Calculated ionisation energy, band gap and electron affinity of films that contain phosphorus

Here are 10 films that contain phosphorus with their ionisation energy, band gap and electron affinity, all calculated with PBE+D3(BJ) in Quantum ESPRESSO. The geometries are those relaxed with PBEsol, a separate step with another method.

| crystal | crystal structure | film | ionisation energy (eV) | band gap (eV) | electron affinity (eV) |
|---|---|---|---|---|---|
| ZnP2(001) | – | 14 Å, P at the surface | 5.0 | 1.5 | 3.5 |
| In2AsP(11-20) | R3m | 8.5 Å | 5.0 | 1.1 | 4.0 |
| Ga2PN(11-20) | P3m1 | 7.0 Å | 5.3 | 1.1 | 4.2 |
| Zn3SbP5(001) | – | 14 Å, Sb at the surface | 4.4 | 1.3 | 3.1 |
| InBAsP(100) | Pmn2_1 | 7.4 Å | 5.2 | 1.1 | 4.1 |
| Al3AsP2(100) | Imm2 | 7.8 Å | 5.6 | 1.3 | 4.3 |
| AlInP2(11-20) | R3m | 4.0 Å | 5.7 | 2.0 | 3.7 |
| GaInP2(100) | Pmn2_1 | 6.0 Å | 5.3 | 0.7 | 4.7 |
| Al2GaAs2P(11-20) | P3m1 | 7.9 Å | 5.3 | 1.1 | 4.2 |
| Al2AsP(11-20) | R3m | 9.9 Å | 5.5 | 0.8 | 4.7 |

GaInP2(100) has the smallest band gap, 0.7 eV, and AlInP2(11-20) the largest, 2.0 eV. As a rule, though not a strict one, a crystal with a larger electron affinity has a smaller band gap. Compare Al3AsP2(100) with In2AsP(11-20). The electron affinity is 4.3 eV for Al3AsP2(100) and 4.0 eV for In2AsP(11-20). The band gap is 1.3 eV and 1.1 eV. So Al3AsP2(100) has the larger electron affinity and yet the larger band gap. Another exception comes from AlInP2(11-20) and Zn3SbP5(001). The electron affinity of AlInP2(11-20) is larger, at 3.7 eV compared with 3.1 eV for Zn3SbP5(001), but AlInP2(11-20) still shows a band gap of 2.0 eV, which is larger than the 1.3 eV of Zn3SbP5(001). The mean band gap is 1.0 eV among the crystals that contain gallium (there are 3) and 1.3 eV among the others.